The table below collects the densities of states near the Fermi level for 6 crystals of space group P4/nmm, computed with MS0 in VASP. These calculations start from structures relaxed earlier with another method, namely PBEsol. One column doesn't come from the calculations at all. The mean atomic mass follows directly from each formula.

| crystal | mean atomic mass (u) | DOS within 0.2 eV of the Fermi level (states/eV per atom) |
|---|---|---|
| Gd2BiN | 134.4 | 0.088 |
| La2BiN | 125.2 | 0.093 |
| LaNiPO | 61.1 | 0.322 |
| LaCuPO | 62.4 | 0.374 |
| In2BiN | 113.2 | 0.405 |
| LaMnPO | 60.2 | 0.440 |

Of all the crystals here, LaMnPO gives the highest density of states near the Fermi level, 0.440 states/eV per atom, and Gd2BiN the lowest density of states near the Fermi level, 0.088 states/eV per atom. Most of the time, the crystal with the higher density of states near the Fermi level is the one with the lower mean atomic mass. One exception is In2BiN against LaNiPO: In2BiN has the higher density of states near the Fermi level (0.405 states/eV per atom against 0.322 states/eV per atom), yet its mean atomic mass is higher, 113.2 u against 61.1 u. Here's one grouping: 3 crystals that contain oxygen, with a mean density of states near the Fermi level of 0.379 states/eV per atom, and the others, with a mean of 0.195 states/eV per atom.